Gap between filled and empty levels and maximum atomic spin moment of tin-doped crystals: calculated values

For 6 tin-doped crystals I computed the gap between filled and empty levels and maximum atomic spin moment with LDA in GPAW. The table gives the results. The geometries used here had been relaxed with PBE in advance.

```
crystal    crystal structure                                                              defect  gap between filled and empty levels (eV)  max. spin moment of an atom (μB)
K2GeAs2                 Ibam                                          Sn-doped, cell of 30 atoms                                      0.15                              0.16
Li2TaNbO6                 R3                                          Sn-doped, cell of 40 atoms                                      0.00                              0.06
NaAuF4                I4/mcm                                          Sn-doped, cell of 24 atoms                                      0.51                              0.57
BPO4                     I-4                                          Sn-doped, cell of 30 atoms                                      0.02                              0.10
AlN                 wurtzite                                          Sn-doped, cell of 36 atoms                                      0.00                              0.14
LiPF6                    R-3  Sn-doped, +3% biaxial strain in the (0001) plane, cell of 32 atoms                                      0.00                              0.06
```

In general, where the gap between filled and empty levels is larger, the maximum atomic spin moment tends to be larger too. Sn-doped BPO4 and Sn-doped AlN go against this. Sn-doped BPO4 has the larger gap between filled and empty levels of the two (0.02 eV against 0.00 eV), but its maximum atomic spin moment of 0.10 μB is smaller than the 0.14 μB of Sn-doped AlN.